# Overview of density and volume per atom in crystals of two elements

This page collects the density and volume per atom of 8 crystals of two elements, as calculated with optB86b-vdW in VASP.

| crystal | structure | density (g/cm³) | volume per atom (Å³) |
|---|---|---|---|
| TcO2 | P2_1/c | 6.8 | 10.614 |
| AlPd | P2_13 | 7.6 | 14.500 |
| MnPd | P4/mmm | 9.4 | 14.244 |
| HfZn | CsCl type | 11.5 | 17.546 |
| Hf5Ga3 | P6_3/mcm | 11.9 | 19.282 |
| TaCo3 | Cu3Au type | 12.6 | 11.747 |
| LaIr2 | cubic Laves | 15.2 | 19.017 |
| W2C | P-31m | 16.8 | 12.526 |

Set against each other, the volume per atom and the density of these crystals show no clear connection. Mean atomic mass divided by volume per atom gives the density. Using u and Å³, a factor of 1.6605 turns this into g/cm³. Hf5Ga3 has the largest volume per atom in the table, at 19.282 Å³, while TcO2 has the smallest volume per atom, at 10.614 Å³.